**Tabulated electron affinity, ionisation energy and minimum direct gap for films that contain gallium**

Collected below are the electron affinity, ionisation energy and minimum direct gap of 16 films that contain gallium, obtained from PW91 calculations carried out with GPAW. Relaxation of the crystal structures had been carried out with PBE before the present calculations.

| crystal | crystal structure | film | electron affinity (eV) | ionisation energy (eV) | minimum direct gap (eV) |
|---|---|---|---|---|---|
| Al3Ga2As2P3(100) | Imm2 | 5.9 Å | 5.022 | 5.50 | 0.694 |
| GaInS3(11-20) | R3c | 9.7 Å | 5.409 | 6.32 | 0.915 |
| Ga2AsP(110) | Pmc2_1 | 3.4 Å | 3.503 | 5.51 | 2.124 |
| Ga5InAs3P3(10-10) | P31m | 6.0 Å | 4.532 | 5.53 | 1.393 |
| AgGaS2(110) | I-42d | 6.1 Å | 4.132 | 6.05 | 1.975 |
| Ga2S3(11-20) | R-3c | 6.2 Å | 5.043 | 6.22 | 1.176 |
| Ga2Ge2O7(001) | C2/c | 13.9 Å | 4.720 | 7.42 | 2.740 |
| AlGaAsN(11-20) | R3m | 5.3 Å | 4.269 | 4.87 | 0.599 |
| GaAlN2(100) | Pca2_1 | 13.7 Å | 3.570 | 5.71 | 2.250 |
| Al4Ga6Sb5As5(11-20) | – | 9 Å, As at the surface | 4.002 | 4.77 | 0.871 |
| Ga2O3(0001) | R-3c | 9.1 Å | 4.296 | 6.95 | 2.708 |
| GaAlP2(11-20) | P3m1 | 3.9 Å | 3.660 | 5.77 | 2.265 |
| GaInAsP(010) | Cm | 6.2 Å | 4.511 | 5.07 | 0.798 |
| GaN(110) | zinc blende | 4.8 Å | 4.397 | 5.62 | 1.771 |
| Al2Ga3Sb5(11-20) | – | 9 Å, Sb at the surface | 3.783 | 4.56 | 1.071 |
| AlGa2Sb3(11-20) | P3m1 | 8.8 Å | 3.776 | 4.54 | 1.037 |

At the upper end of the minimum direct gap values stands Ga2Ge2O7(001) with 2.740 eV. The lower end is held by AlGaAsN(11-20), with 0.599 eV. Crystals with a higher ionisation energy tend to have a larger minimum direct gap as well.

Counter to this trend, the ionisation energy of GaInS3(11-20) (6.32 eV) is higher than that of Ga2AsP(110) (5.51 eV), and yet the minimum direct gap of GaInS3(11-20) (0.915 eV) is smaller than that of Ga2AsP(110) (2.124 eV). A mean minimum direct gap of 1.080 eV holds for the 6 crystals that contain arsenic, and one of 1.791 eV for all other entries. Consider Al3Ga2As2P3(100) and Ga2AsP(110). Their ionisation energy is practically the same, 5.50 eV against 5.51 eV, but their minimum direct gap is not, at 0.694 eV against 2.124 eV.